## Point defects in crystals that contain oxygen: maximum gap near the Fermi level, maximum atomic spin moment and distance to the site's neighbours

Here we have 12 point defects in crystals that contain oxygen, and the table gives their maximum gap near the Fermi level, maximum atomic spin moment and distance to the site's neighbours as we calculate them with PBEsol in the unnamed plane-wave code.

\begin{tabular}{lrrrrr}
\hline
crystal & crystal structure & defect & max. gap near the Fermi level (eV) & max. spin moment of an atom (μB) & mean distance to neighbours (Å) \\
\hline
Ba2LaNbO6 & C2/m & 16.7\% Sn & 3.3 & 0.1 & 2.0787 \\
GeO2 & P4\_12\_12 & In-doped, cell of 24 atoms & 3.0 & 0.2 & 2.0324 \\
ZrO2 & P2\_1/c & 25\% Lu & 3.6 & 0.2 & 2.2278 \\
K3NbO8 & I-42m & 16.7\% Ca & 2.7 & 0.2 & 2.7518 \\
HfO2 & P2\_1/c & 12.5\% Cd & 4.0 & 0.4 & 2.2764 \\
SiO2 & rutile & Ir-doped, cell of 48 atoms & 3.3 & 0.5 & 1.9390 \\
LuYTa2O8 & C2 & 12.5\% N & 2.9 & 0.5 & 1.9907 \\
Ac2BrClO2 & P4mm & Se-doped, cell of 24 atoms & 3.2 & 0.6 & 3.6119 \\
NiO & R-3m & S-doped, cell of 28 atoms & 0.4 & 1.3 & 2.1700 \\
BaNi2As2O8 & R-3 & Al-doped, cell of 52 atoms & 1.0 & 1.5 & 1.9128 \\
KAgO & I4/mmm & Co-doped, cell of 36 atoms & 0.7 & 1.6 & 1.7506 \\
TiO2 & Pnma & Er-doped, cell of 24 atoms & 2.4 & 3.1 & 2.0888 \\
\hline
\end{tabular}

If we compare any two crystals, the one with the larger maximum gap near the Fermi level most often has the smaller maximum atomic spin moment. Ir-doped SiO2 breaks this: its maximum gap near the Fermi level is 3.3 eV against 2.7 eV for K3NbO8 with 16.7% Ca, so it has the larger maximum gap near the Fermi level, yet its maximum atomic spin moment of 0.5 μB is larger than the 0.2 μB of K3NbO8 with 16.7% Ca. If we scan the maximum atomic spin moment column, Er-doped TiO2 comes out on top and Ba2LaNbO6 with 16.7% Sn ends up at the bottom.